Using GPAW, revPBE calculations were carried out for 7 crystals of space group P-4m2. The table holds their calculated minimum optical phonon frequency and lattice parameter a.

```
crystal,min. optical phonon at Γ (cm⁻¹),a (Å)
AlBiSb2,42.5,4.6245
InCuTe2,46.8,4.5006
LiInTe2,47.4,4.5749
InAlSb2,51.5,4.5625
In2AsP,59.0,4.3157
GaInAs2,60.8,4.2464
Al2AsP,122.7,3.9950
```

In general, the lattice parameter a was smaller where the minimum optical phonon frequency was higher. LiInTe2 (minimum optical phonon frequency 47.4 cm⁻¹, lattice parameter a 4.5749 Å) and InCuTe2 (minimum optical phonon frequency 46.8 cm⁻¹, lattice parameter a 4.5006 Å) did not fit: the crystal with the higher minimum optical phonon frequency had the larger lattice parameter a. Averaged over the 3 crystals that contain arsenic, the lattice parameter a was 4.1857 Å, against 4.5656 Å for the rest.